# Table of density and mean nearest-neighbour distance for crystals that contain barium

Using MACE at the MACE-MPA-0+D3(BJ) level, the density and mean nearest-neighbour distance were obtained for 10 crystals that contain barium. They are listed below.

| crystal | structure | density (g/cm³) | mean nearest-neighbour distance (Å) |
|---|---|---|---|
| BaSn2PbO6 | Amm2 | 7.929 | 2.176 |
| Ba3SrTaNbO9 | P3m1 | 6.411 | 2.187 |
| Ba2ZrTiO6 | Pmm2 | 5.957 | 2.152 |
| BaSrZr2O6 | Cmmm | 5.677 | 2.238 |
| BaLiF3 | cubic perovskite | 5.210 | 2.167 |
| Ba2GaIn3O8 | P3 | 5.180 | 2.092 |
| BaSeO3 | P2_1/m | 4.921 | 1.937 |
| Ba2SeS | P4/mmm | 4.653 | 3.251 |
| Ba2Al3GaO8 | P3 | 4.248 | 1.925 |
| BaNaP | P-62m | 3.867 | 3.072 |

The extremes of mean nearest-neighbour distance are Ba2SeS with 3.251 Å and Ba2Al3GaO8 with 1.925 Å. No clear link between the mean nearest-neighbour distance and the density can be seen here.

Not every crystal here need be one that can be made, since some exist only on paper, and the calculations do not settle this.